## Density, density of states near the Fermi level and mean nearest-neighbour distance of crystals that contain indium

Here you find 7 crystals that contain indium, each with its density, density of states near the Fermi level and mean nearest-neighbour distance. These numbers come from LDA calculations run in SIESTA.

| crystal | structure | density (g/cm³) | DOS within 0.2 eV of the Fermi level (states/eV per atom) | mean nearest-neighbour distance (Å) |
|---|---|---|---|---|
| GaIn | CsCl type | 7.108 | 0.396 | 3.037 |
| In2Cu | Cmmm | 8.434 | 0.335 | 2.772 |
| In4Te3S3 | R3m | 6.155 | 0.333 | 2.774 |
| InCu6Sn | P-6m2 | 9.539 | 0.285 | 2.556 |
| InAg6Pb | P4/mmm | 11.120 | 0.281 | 2.906 |
| InAgS2 | P3m1 | 5.049 | 0.169 | 2.433 |
| In2CO | P-6m2 | 7.070 | 0.129 | 2.222 |

GaIn has the highest density of states near the Fermi level of all entries (0.396 states/eV per atom), while In2CO has the lowest (0.129 states/eV per atom). On the whole, a larger mean nearest-neighbour distance tends to come with a higher density of states near the Fermi level. This does not hold for InAg6Pb and In2Cu. The mean nearest-neighbour distance of InAg6Pb is larger (2.906 Å against 2.772 Å), but its density of states near the Fermi level of 0.281 states/eV per atom is lower than the 0.335 states/eV per atom of In2Cu.